Below are Young's modulus, maximum zone-centre phonon frequency without LO shift and mean nearest-neighbour distance of 11 crystals of space group Pa-3. All values were calculated with PET-OMat-S in UPET.

| crystal | Young's modulus (GPa) | max. phonon at Γ, no LO shift (cm⁻¹) | mean nearest-neighbour distance (Å) |
|---|---|---|---|
| PtAs2 | 197 | 278.45 | 2.4759 |
| RuSe2 | 216 | 267.02 | 2.4930 |
| GaAs | 89 | 234.65 | 2.4536 |
| NiAs2 | 129 | 265.24 | 2.4036 |
| RuS2 | 276 | 416.47 | 2.2594 |
| SnO2 | 250 | 608.18 | 2.1132 |
| AlSb | 61 | 290.13 | 2.6674 |
| AlAs | 93 | 339.41 | 2.4407 |
| RuTe2 | 185 | 219.14 | 2.6692 |
| GeO2 | 348 | 657.36 | 1.9481 |
| CoSb2 | 27 | 199.79 | 2.5703 |

Maximum zone-centre phonon frequency without LO shift ranges from 199.79 cm⁻¹ for CoSb2 to 657.36 cm⁻¹ for GeO2. Crystals with a larger mean nearest-neighbour distance mostly have a lower maximum zone-centre phonon frequency without LO shift. Compare AlSb and GaAs: the mean nearest-neighbour distance is larger for AlSb (2.6674 Å, against 2.4536 Å), but the maximum zone-centre phonon frequency without LO shift is higher (290.13 cm⁻¹, against 234.65 cm⁻¹).